Crystals of two elements: density, volume per atom and minimum direct gap

For 9 crystals of two elements, the density, volume per atom and minimum direct gap were computed with r2SCAN, using the unnamed code. The results are given in the table. The mean atomic mass is included for reference. It is fixed by the formula, not computed.

```
crystal,structure,density (g/cm³),volume per atom (Å³),minimum direct gap (eV),mean atomic mass (u)
Sn3N4,P6_3/m,5.87,16.6,0.54,58.9
ZnSb,Pbca,6.36,24.4,0.67,93.6
GeC,Iba2,6.08,11.6,0.84,42.3
HfS2,P4_2/nmc,6.56,20.5,1.14,80.9
Ga2O3,R3m,6.11,10.2,2.70,37.5
MgTe,NiAs type,4.79,26.3,2.73,76.0
CaTe,rock salt,4.29,32.5,3.06,83.8
TeO2,P4_12_12,5.86,15.1,3.50,53.2
Sc2O3,Pna2_1,3.72,12.3,4.80,27.6
```

The volume per atom and the mean atomic mass tend to go together in this table: a larger volume per atom usually comes with a higher mean atomic mass. MgTe and ZnSb go against this trend. MgTe has the larger volume per atom of the two (26.3 Å³ against 24.4 Å³), yet its mean atomic mass (76.0 u) is lower than that of ZnSb (93.6 u). The mean volume per atom is 12.5 Å³ for the 3 crystals that contain oxygen and 22.0 Å³ for all others. The volume per atom is largest for CaTe (32.5 Å³) and smallest for Ga2O3 (10.2 Å³).